For 10 crystals of space group R3 we calculated the density, band gap and volume per atom with PBE, using GPAW. The results are collected in the table below. The mean atomic mass is not a calculated quantity but follows directly from the chemical formula.

<table>
<tr><th>crystal</th><th>mean atomic mass (u)</th><th>density (g/cm³)</th><th>band gap (eV)</th><th>volume per atom (Å³)</th></tr>
<tr><td>YAl2InO6</td><td>35.37</td><td>5.23</td><td>3.3</td><td>11.238</td></tr>
<tr><td>NaLiNb2O6</td><td>31.17</td><td>4.41</td><td>3.3</td><td>11.736</td></tr>
<tr><td>Co3IrSi3Ge</td><td>65.74</td><td>9.07</td><td>0.0</td><td>12.031</td></tr>
<tr><td>Hf2MnZnO6</td><td>57.33</td><td>7.81</td><td>2.0</td><td>12.194</td></tr>
<tr><td>LaSc2AlO6</td><td>35.18</td><td>4.77</td><td>4.2</td><td>12.249</td></tr>
<tr><td>SrMnFeAsO6</td><td>36.93</td><td>4.98</td><td>0.8</td><td>12.305</td></tr>
<tr><td>Pd4Si3Ge</td><td>72.82</td><td>8.05</td><td>0.0</td><td>15.025</td></tr>
<tr><td>Ru4Ge3Pb</td><td>103.67</td><td>10.87</td><td>0.0</td><td>15.839</td></tr>
<tr><td>AlGaIn2Se6</td><td>80.02</td><td>5.53</td><td>0.0</td><td>24.049</td></tr>
<tr><td>Ge5Sn3</td><td>89.91</td><td>5.89</td><td>0.0</td><td>25.352</td></tr>
</table>

Ge5Sn3 shows the largest volume per atom (25.352 Å³) and YAl2InO6 the smallest (11.238 Å³). In general, the volume per atom tends to be larger where the mean atomic mass is higher. This tendency is not without exceptions. Co3IrSi3Ge has a higher mean atomic mass than LaSc2AlO6 (65.74 u against 35.18 u), yet its volume per atom is smaller (12.031 Å³ against 12.249 Å³).